The formation energy and elastic constant C44 in the following table were computed in UPET with PET-OMAD-S, for 11 crystals of space group I-4m2 that contain phosphorus. The mean atomic mass is given by the formula alone, so it is not a calculated result.

| crystal | formation energy (eV/atom) | mean atomic mass (u) | C44 (GPa) |
|---|---|---|---|
| B7PN6 | -1.043 | 14 | 384 |
| Al3AsP2 | -0.519 | 36 | 53 |
| Al2InAs2P | -0.375 | 58 | 41 |
| AlGa2In2P5 | -0.335 | 55 | 47 |
| Al2In3P5 | -0.335 | 55 | 45 |
| Ga2In3P5 | -0.262 | 64 | 44 |
| GaIn2P3 | -0.250 | 65 | 45 |
| GaIn2AsP2 | -0.236 | 73 | 40 |
| Ga3BiP2 | -0.174 | 80 | 41 |
| AlIn2Bi2P | 0.029 | 118 | 26 |
| In2BBi2P | 0.323 | 115 | 28 |

Looking down the columns, the crystals with the higher elastic constant C44 usually have the lower mean atomic mass. Compare GaIn2P3 and Al2InAs2P: the elastic constant C44 is higher for GaIn2P3 (45 GPa, against 41 GPa), but the mean atomic mass is higher (65 u, against 58 u). The lowest elastic constant C44 belongs to AlIn2Bi2P, at 26 GPa. The highest belongs to B7PN6, at 384 GPa. The 8 crystals that contain indium have a mean elastic constant C44 of 40 GPa, the others one of 159 GPa. These results don't settle whether the crystals can be made. Some of them exist only on paper.